**Results for crystals that contain selenium: Young's modulus and minimum optical phonon frequency**

Listed are 14 crystals that contain selenium with their Young's modulus and minimum optical phonon frequency, as calculated in SevenNet with SevenNet-0+D3(BJ).

| crystal | Young's modulus (GPa) | min. optical phonon at Γ (cm⁻¹) |
|---|---|---|
| Mg4TeSe3 (P3m1) | 46 | 37.87 |
| Bi4Sb2Te5Se (P3m1) | 34 | 16.41 |
| GaIn3Se2S2 (Pm) | 37 | 33.00 |
| Mg2GaAgSe4 (I-42m) | 38 | 37.56 |
| W2MoSe3S3 (Cm) | 60 | 60.65 |
| Ga2TeSe (P-6m2) | 31 | 17.07 |
| Ga3InSe4 (Cm) | 38 | 36.09 |
| Sn3Se5S (P3m1) | 38 | 17.38 |
| GaIn3Se3S (P3m1) | 37 | 19.01 |
| Be2HgSeS2 (Imm2) | 77 | 56.52 |
| Al2SeS (P-6m2) | 33 | 19.80 |
| Ga2In2TeSe3 (P3m1) | 29 | 15.49 |
| ZrHf3Se8 (P-42m) | 36 | 20.04 |
| Mg2HgSeS2 (Imm2) | 41 | 47.36 |

At the top of the range in Young's modulus stood Be2HgSeS2 with 77 GPa, and at the bottom Ga2In2TeSe3 with 29 GPa. Where the minimum optical phonon frequency was higher, the Young's modulus was mostly higher too. The comparison of ZrHf3Se8 with Sn3Se5S ran the other way. With 20.04 cm⁻¹ against 17.38 cm⁻¹, ZrHf3Se8 had the higher minimum optical phonon frequency, yet its Young's modulus of 36 GPa was lower than the 38 GPa of Sn3Se5S.

The calculations did not settle whether all of these crystals can be made, and some have never been made.